Computed change in volume per atom and substitution energy for silicon-doped crystals

We calculated the change in volume per atom and substitution energy of 12 silicon-doped crystals with PET-OMat-S, using UPET 0.3.1, and the results are given below.

```
crystal    crystal structure                                                             defect  change in volume (%)  substitution energy (eV)
Li9Al4                  C2/m                                         Si-doped, cell of 26 atoms                -2.087                     -0.29
LaYAl2O6                 R32                                         Si-doped, cell of 40 atoms                -0.920                      1.94
ZnGeAs2                I-42d  Si-doped, +3% biaxial strain in the (001) plane, cell of 32 atoms                -0.477                      0.93
Sc2GaInO6                 R3                                         Si-doped, cell of 40 atoms                -1.516                     -1.35
AlInO3                   R32                                         Si-doped, cell of 40 atoms                -2.309                     -1.56
InSb             zinc blende                                         Si-doped, cell of 32 atoms                -1.018                      0.96
Al2GaSb3                P3m1                                         Si-doped, cell of 24 atoms                -2.209                      0.68
GeSnO4                Pmn2_1                                         Si-doped, cell of 24 atoms                -5.326                     -2.53
Ga2In3N5                 R3m                                         Si-doped, cell of 30 atoms                 4.253                      3.42
GaAlN2                 P-4m2                                         Si-doped, cell of 32 atoms                 5.314                      6.36
AlInBiAs                 R3m                                         Si-doped, cell of 28 atoms                -0.489                      1.19
AlGaAsN                 Pmm2                                         Si-doped, cell of 32 atoms                 4.417                      1.38
```

A larger change in volume per atom tended to go with a higher substitution energy. One exception was Si-doped ZnGeAs2: its change in volume per atom was larger than that of Si-doped LaYAl2O6 (-0.477 % against -0.920 %), yet its substitution energy was lower (0.93 eV against 1.94 eV). The tendency also failed for Si-doped Sc2GaInO6 and Si-doped Al2GaSb3. Here Si-doped Sc2GaInO6 was the crystal with the larger change in volume per atom, -1.516 % compared with -2.209 %, and still its substitution energy was lower than that of Si-doped Al2GaSb3: -1.35 eV against 0.68 eV. At the top of the range in change in volume per atom stood Si-doped GaAlN2 with 5.314 %, and at the bottom Si-doped GeSnO4 with -5.326 %. We considered neutral defects only, and their energies refer to the pure elements as the source and sink of atoms.